**Crystals that contain ruthenium and their calculated formation energy, mean nearest-neighbour distance and density of states near the Fermi level**

We used SIESTA with PBE to calculate the formation energy, mean nearest-neighbour distance and density of states near the Fermi level of 13 crystals that contain ruthenium, and the table summarizes what came out.

| crystal | formation energy (eV/atom) | mean nearest-neighbour distance (Å) | DOS within 0.2 eV of the Fermi level (states/eV per atom) |
|---|---|---|---|
| Pt2Ru (Immm) | 0.033 | 2.729 | 1.6 |
| Co2NiRu (Cmmm) | 0.136 | 2.542 | 1.4 |
| Ni2RuGe (Heusler) | 0.113 | 2.539 | 1.3 |
| CoRuSi4 (R-3m) | -0.327 | 2.335 | 0.3 |
| Ni3RuSi2Ge2 (Pm) | -0.363 | 2.357 | 0.3 |
| HgRuP2 (R3m) | 0.117 | 2.318 | 0.8 |
| IrRu3 (Pmm2) | -0.046 | 2.671 | 0.9 |
| Cu2RuMo (P4/mmm) | 0.309 | 2.581 | 0.8 |
| AlCuPtRu2 (I4mm) | -0.105 | 2.579 | 1.1 |
| Ti2PdRuGe4 (Pm) | -0.323 | 2.586 | 0.7 |
| TiAlPtRu (P4mm) | -0.873 | 2.658 | 0.5 |
| IrRuSi4 (R-3m) | -0.339 | 2.484 | 0.4 |
| TiCuRu2 (P4/mmm) | -0.173 | 2.618 | 1.1 |

Averaged over the 3 crystals that contain silicon, the density of states near the Fermi level is 0.3 states/eV per atom, whereas the remaining crystals average 1.0 states/eV per atom. There is a general tendency for the formation energy to be higher where the density of states near the Fermi level is higher.

A counterexample is Pt2Ru, whose density of states near the Fermi level (1.6 states/eV per atom) is higher than that of Cu2RuMo (0.8 states/eV per atom) but whose formation energy (0.033 eV/atom) is lower than the value for Cu2RuMo (0.309 eV/atom). The same holds for AlCuPtRu2 relative to HgRuP2, where the density of states near the Fermi level is higher for AlCuPtRu2 (1.1 states/eV per atom versus 0.8 states/eV per atom) while the formation energy is lower for AlCuPtRu2, at -0.105 eV/atom against 0.117 eV/atom.